# The surface energy, mean nearest-neighbour distance and net spin moment per atom of films with (11-20) faces

For 6 films with (11-20) faces, the surface energy, mean nearest-neighbour distance and net spin moment per atom come from calculations with LDA in Quantum ESPRESSO. The table collects them.

| crystal | crystal structure | film | surface energy (J/m²) | mean nearest-neighbour distance (Å) | net moment per atom (μB) |
|---|---|---|---|---|---|
| TiClF(11-20) | P6_3/mmc | 8.1 Å | 0.22 | 2.13 | 0.33 |
| MnCdTe2(11-20) | P-3m1 | 6.1 Å | 0.53 | 2.68 | 1.07 |
| MnBi(11-20) | NiAs type | 6.2 Å | 1.09 | 2.74 | 1.73 |
| NiPd(11-20) | R-3m | 7.9 Å | 2.32 | 2.46 | 0.53 |
| Co2Pd(11-20) | CdI2 type | 5.1 Å | 2.46 | 2.35 | 1.30 |
| CoIrRu(11-20) | P3m1 | 5.3 Å | 3.33 | 2.39 | 0.44 |

MnBi(11-20) has the largest net spin moment per atom in the table, 1.73 μB. TiClF(11-20) has the smallest, 0.33 μB. In general, a larger net spin moment per atom goes with a larger mean nearest-neighbour distance. An exception to the trend: Co2Pd(11-20) has a larger net spin moment per atom than NiPd(11-20) (1.30 μB against 0.53 μB), but a smaller mean nearest-neighbour distance (2.35 Å against 2.46 Å).